### Crystals that contain niobium with their calculated densities of states near the Fermi level

This table gives calculated densities of states near the Fermi level for 14 crystals that contain niobium. The method is PBEsol, and the calculations were done in Quantum ESPRESSO 7.5. Before these calculations, the structures had been relaxed with PBE. The mean atomic mass is taken from the formula of each crystal. It is not a result of the calculations.

```
crystal             mean atomic mass (u)  DOS within 0.2 eV of the Fermi level (states/eV per atom)
ZrNbC (P3m1)                          65                                                      1.009
Nb2C (CdI2 type)                      66                                                      0.470
TaNbAsP (Imm2)                        95                                                      0.170
TiTaNbC3 (I4mm)                       60                                                      0.332
NbN (WC type)                         53                                                      0.117
Nb2VN3 (P-6m2)                        46                                                      0.149
NbAl4Mo (F222)                        49                                                      0.828
Ti2NbN3 (P-3m1)                       38                                                      0.469
TaNbS8 (P422)                         53                                                      0.237
NbW4 (I4/mmm)                        166                                                      0.350
Sc2NbPbO6 (R32)                       49                                                      0.529
HfNb4N5 (I4/mmm)                      62                                                      0.376
SrTiNbSnO6 (F-43m)                    44                                                      0.269
Ta3NbN4 (Pmm2)                        86                                                      0.046
```

At one end of the density of states near the Fermi level column stands ZrNbC with 1.009 states/eV per atom. At the other end stands Ta3NbN4 with 0.046 states/eV per atom. The density of states near the Fermi level and the mean atomic mass show no clear relation in this table. Splitting the table helps here. The 3 crystals that contain carbon have a mean density of states near the Fermi level of 0.604 states/eV per atom, the others one of 0.322 states/eV per atom.

Such calculations leave open whether every one of these crystals can be made. Some of them exist only on paper.